In this example, 7 crystals of three elements are compared. Their net spin moment per atom, density of states near the Fermi level and degree of spin polarisation near the Fermi level were calculated with PBE, using CP2K. For the relaxation of the crystal structures, which was done before these calculations, LDA had been used.

| crystal | structure | net moment per atom (μB) | DOS within 0.2 eV of the Fermi level (states/eV per atom) | degree of spin polarisation (%) |
|---|---|---|---|---|
| CoRuAs | P4/nmm | 0.5 | 0.872 | 24.07 |
| CoWAs | P4/nmm | 0.1 | 0.832 | 8.36 |
| Mn2SeO | I-4m2 | 1.7 | 0.826 | 33.60 |
| ZrCr4N5 | I4/mmm | 1.0 | 0.662 | 60.27 |
| Fe3Co4Pt | I4/mmm | 1.9 | 0.589 | 50.75 |
| MnAl2Ni | P4/mmm | 0.5 | 0.408 | 24.87 |
| CrCuSe2 | R3m | 0.8 | 0.108 | 87.03 |

- Of all crystals in the table, CoRuAs has the highest density of states near the Fermi level, 0.872 states/eV per atom, while CrCuSe2 has the lowest density of states near the Fermi level, 0.108 states/eV per atom.
- In general, the degree of spin polarisation near the Fermi level tends to be lower where the density of states near the Fermi level is higher. This is a tendency, not a strict rule.
- An exception to this tendency is formed by ZrCr4N5 and MnAl2Ni. The density of states near the Fermi level of ZrCr4N5 is higher (0.662 states/eV per atom against 0.408 states/eV per atom), yet its degree of spin polarisation near the Fermi level (60.27 %) is higher than that of MnAl2Ni (24.87 %).
- The 3 crystals that contain cobalt have a mean density of states near the Fermi level of 0.764 states/eV per atom. For the others, a mean of 0.501 states/eV per atom is found.